### Band gap and effective hole mass of single layers that contain sulfur

For 6 single layers that contain sulfur, we calculated the band gap and effective hole mass with LDA, using GPAW. The results are collected in the table below. Prior to these calculations, the structures were relaxed with PBEsol.

```
crystal,band gap (eV),hole mass (mₑ)
HfSeS,0.54,0.18
W3Se2S4,1.90,0.45
GaIn2Sb3S9,1.01,0.50
As4Se3S3,1.71,0.54
As2S3,2.02,0.67
Pb3SO6,2.63,1.21
```

- The values of the band gap span a range between HfSeS, at 0.54 eV, and Pb3SO6, at 2.63 eV.
- Crystals with a larger effective hole mass tend to have a larger band gap as well, although the trend is not strict.
- Compared with W3Se2S4, GaIn2Sb3S9 has a larger effective hole mass (0.50 mₑ versus 0.45 mₑ) but a band gap that is smaller (1.01 eV versus 1.90 eV), contrary to the general tendency.